Using PBE+D3(BJ) as implemented in GPAW 26.7.0, the energy above the bulk and band gap were computed for 6 sheets that contain tellurium. The table summarizes these values.

| crystal | form | energy above the bulk (J/m²) | band gap (eV) |
|---|---|---|---|
| Bi3SbTe5Se | single layer | 0.438 | 0.931 |
| BiAsTeSe2 | 3 layers | 0.444 | 0.409 |
| Sb2As2Te5Se | 2 layers | 0.483 | 0.397 |
| SrZrTe6 | 2 layers | 0.540 | 0.000 |
| VReTeS3 | 2 layers | 0.678 | 0.000 |
| ZrHf2Te2Se4 | 2 layers | 0.462 | 0.000 |

Little separates Bi3SbTe5Se and BiAsTeSe2 in energy above the bulk (0.438 J/m² and 0.444 J/m²), but their band gap clearly differs, at 0.931 eV and 0.409 eV respectively. A higher energy above the bulk usually goes together with a smaller band gap in this table. A case that does not fit is that of Sb2As2Te5Se and ZrHf2Te2Se4. The energy above the bulk is 0.483 J/m² for Sb2As2Te5Se and 0.462 J/m² for ZrHf2Te2Se4, and the band gap is 0.397 eV and 0.000 eV, so the crystal with the higher energy above the bulk here has the larger band gap.